Tabulated density and Fermi velocity of crystals that contain aluminium

The following table contains calculated values of the density and Fermi velocity for 8 crystals that contain aluminium. The calculations were performed in SIESTA 5.4.2 with PW91.

| crystal | density (g/cm³) | mean Fermi velocity (×10⁵ m/s) |
|---|---|---|
| AlRu2Mo (Heusler) | 9.36 | 2.3 |
| TiAl2Rh (P4/mmm) | 5.63 | 3.6 |
| TiAl (P4/mmm) | 3.80 | 3.7 |
| Al2NiRh (C2/m) | 6.60 | 4.2 |
| TiAl3 (I4/mmm) | 3.34 | 4.6 |
| VAlC2 (R-3m) | 4.52 | 5.1 |
| HfAlW (P-6m2) | 12.04 | 6.1 |
| MgAlRh2 (Heusler) | 7.48 | 7.9 |

No clear relation between density and Fermi velocity is apparent in this table.